For 9 crystals that contain magnesium, VASP 6.6.1 calculations at the PBE level give the transverse speed of sound, formation energy and shear modulus shown below.

```
crystal            transverse speed of sound (km/s)  formation energy (eV/atom)  shear modulus (GPa)
MgScB4 (Immm)                                  7.07                     -0.4796                  158
Mg3N2O8 (P2_1/c)                               3.96                     -1.2159                   42
MgZn3O4 (Pm-3m)                                3.56                     -1.6530                   74
MgZn2O3 (P3m1)                                 3.04                     -1.8485                   43
MgCo2O4 (Pmmn)                                 2.95                     -1.5003                   43
MgGeSn2O6 (R3)                                 2.88                     -1.6612                   47
SrMgC2O6 (Pmc2_1)                              2.71                     -2.1120                   24
Mg3Te2S (I-4m2)                                2.06                     -1.0169                   14
BaMg2Bi2 (P-3m1)                               1.90                     -0.6228                   21
```

The highest formation energy belongs to MgScB4 (-0.4796 eV/atom), the lowest to SrMgC2O6 (-2.1120 eV/atom). Transverse speed of sound and formation energy are not clearly related in these data. Mean formation energy: -1.6652 eV/atom for the 6 crystals that contain oxygen, -0.7064 eV/atom for the rest.